Crystals of two elements and their mean nearest-neighbour distance, formation energy and maximum zone-centre phonon frequency without LO shift

The following table gathers calculated mean nearest-neighbour distance, formation energy and maximum zone-centre phonon frequency without LO shift for 8 crystals of two elements. The calculations were performed in GPAW 26.7.0 at the RPBE level.

```
crystal           mean nearest-neighbour distance (Å)  formation energy (eV/atom)  max. phonon at Γ, no LO shift (cm⁻¹)
SiC (P6_3mc)                                   1.9069                       −0.24                                885.18
MgF2 (fluorite)                                2.1879                       −3.22                                372.44
NiSi2 (fluorite)                               2.3754                       −0.31                                307.23
CdF2 (fluorite)                                2.4028                       −2.07                                272.10
Al3Co (P4/mmm)                                 2.5692                       −0.25                                304.27
PbF2 (fluorite)                                2.6295                       −2.29                                227.58
AgMo (CsCl type)                               2.8066                        0.97                                165.40
CdTe (wurtzite)                                2.8987                       −0.51                                126.86
```

The maximum zone-centre phonon frequency without LO shift ranges from 126.86 cm⁻¹ for CdTe to 885.18 cm⁻¹ for SiC. On the whole, crystals with a larger mean nearest-neighbour distance have a lower maximum zone-centre phonon frequency without LO shift, though the tendency is not without exceptions. Compare Al3Co with CdF2: the mean nearest-neighbour distance is larger for Al3Co (2.5692 Å, against 2.4028 Å), whereas the maximum zone-centre phonon frequency without LO shift is higher (304.27 cm⁻¹, against 272.10 cm⁻¹).